### Mean nearest-neighbour distance, density and band gap of crystals of space group Immm that contain oxygen

Below are the mean nearest-neighbour distance, density and band gap of 11 crystals of space group Immm that contain oxygen. Each value comes from an LDA calculation carried out in VASP. The volumes here come from LDA, which typically makes them slightly smaller than measured and the densities slightly higher.

| crystal | mean nearest-neighbour distance (Å) | density (g/cm³) | band gap (eV) |
|---|---|---|---|
| Mg4ZnO5 | 2.079 | 4.43 | 3.5 |
| Mg4CdO5 | 2.079 | 4.88 | 2.4 |
| Zr2GeSnO8 | 1.962 | 6.01 | 1.8 |
| Mg4HgO5 | 2.072 | 6.16 | 0.9 |
| Zr2HfTiO8 | 1.998 | 6.30 | 2.6 |
| Ti2NbWO8 | 1.961 | 6.44 | 0.0 |
| SiSn3O8 | 1.891 | 6.55 | 1.6 |
| HfTiGe2O8 | 1.912 | 6.78 | 1.5 |
| Zr2HfO6 | 2.165 | 8.01 | 3.4 |
| Hf2GeSnO8 | 1.958 | 8.25 | 2.1 |
| Hf3GeO8 | 1.966 | 8.92 | 2.2 |

At 2.165 Å, the mean nearest-neighbour distance of Zr2HfO6 is the largest in the table. At the other end stands SiSn3O8, whose mean nearest-neighbour distance of 1.891 Å is the smallest. On the whole, the mean nearest-neighbour distance is larger where the band gap is larger, although the rule is not strict. Hf2GeSnO8 and Mg4HgO5 provide a counterexample. The band gap of Hf2GeSnO8 is larger (2.1 eV against 0.9 eV), but the mean nearest-neighbour distance of Hf2GeSnO8 is smaller (1.958 Å against 2.072 Å).